For 6 films that contain indium, the electron affinity, ionisation energy and band gap given below were calculated with PBE0 using the unnamed code. The calculations start from structures that had already been relaxed with PBE.

```json
[
  {"crystal": "ScAl2InO6(010)", "crystal structure": "P2_1/c", "film": "5.1 Å", "electron affinity (eV)": 3.076, "ionisation energy (eV)": 7.58, "band gap (eV)": 4.51},
  {"crystal": "MgAlInO4(11-20)", "crystal structure": "R3m", "film": "5.0 Å", "electron affinity (eV)": 3.134, "ionisation energy (eV)": 6.96, "band gap (eV)": 3.82},
  {"crystal": "InAs(110)", "crystal structure": "zinc blende", "film": "4.4 Å", "electron affinity (eV)": 3.043, "ionisation energy (eV)": 5.84, "band gap (eV)": 2.80},
  {"crystal": "Ga2InAs2P(11-20)", "crystal structure": "P3m1", "film": "6.2 Å", "electron affinity (eV)": 4.130, "ionisation energy (eV)": 5.84, "band gap (eV)": 1.71},
  {"crystal": "In2CS(11-20)", "crystal structure": "R3m", "film": "9.6 Å", "electron affinity (eV)": 3.923, "ionisation energy (eV)": 5.40, "band gap (eV)": 1.48},
  {"crystal": "Y2ScInN4(100)", "crystal structure": "I4/mmm", "film": "9.5 Å", "electron affinity (eV)": 2.322, "ionisation energy (eV)": 4.30, "band gap (eV)": 1.98}
]
```

Crystals with a larger band gap generally have a higher ionisation energy as well. Take Y2ScInN4(100) and Ga2InAs2P(11-20). The band gap of Y2ScInN4(100) is larger, 1.98 eV against 1.71 eV, but its ionisation energy, 4.30 eV, is lower than that of Ga2InAs2P(11-20), 5.84 eV. Among the crystals listed, ScAl2InO6(010) has the highest ionisation energy, at 7.58 eV, and Y2ScInN4(100) the lowest ionisation energy, at 4.30 eV.